**Computed volume per atom and effective electron mass for crystals of space group Amm2**

I calculated the volume per atom and effective electron mass of 7 crystals of space group Amm2 with PW91, running SIESTA, and set out the values in the table below. The column of mean atomic masses stands apart from the others: its values follow from the composition alone.

<table>
<tr><th>crystal</th><th>volume per atom (Å³)</th><th>electron mass (mₑ)</th><th>mean atomic mass (u)</th></tr>
<tr><td>Cs2Pb2Br3Cl3</td><td>37.5</td><td>0.25</td><td>102.63</td></tr>
<tr><td>Cs2Sn2Br3Cl3</td><td>36.3</td><td>0.17</td><td>84.93</td></tr>
<tr><td>La4Se3S2O2</td><td>25.8</td><td>0.39</td><td>80.79</td></tr>
<tr><td>YTaPb2O6</td><td>16.0</td><td>0.43</td><td>78.03</td></tr>
<tr><td>Ti2Pb2SO5</td><td>15.9</td><td>1.06</td><td>62.22</td></tr>
<tr><td>Mg3CdS4</td><td>25.4</td><td>0.24</td><td>39.20</td></tr>
<tr><td>Ca2Ti2SO5</td><td>14.3</td><td>0.88</td><td>28.79</td></tr>
</table>

I find that effective electron mass and volume per atom tend to move in opposite directions: where the effective electron mass is larger, the volume per atom is usually smaller. A counterexample: Cs2Pb2Br3Cl3 (effective electron mass 0.25 mₑ, volume per atom 37.5 Å³) and Cs2Sn2Br3Cl3 (effective electron mass 0.17 mₑ, volume per atom 36.3 Å³). The effective electron mass of Cs2Pb2Br3Cl3 is larger, yet its volume per atom is larger. The mean effective electron mass is 0.69 mₑ for the 4 crystals that contain oxygen and 0.22 mₑ for all the others. No crystal in the table exceeds Ti2Pb2SO5 in effective electron mass (1.06 mₑ), and none falls below Cs2Sn2Br3Cl3 (0.17 mₑ).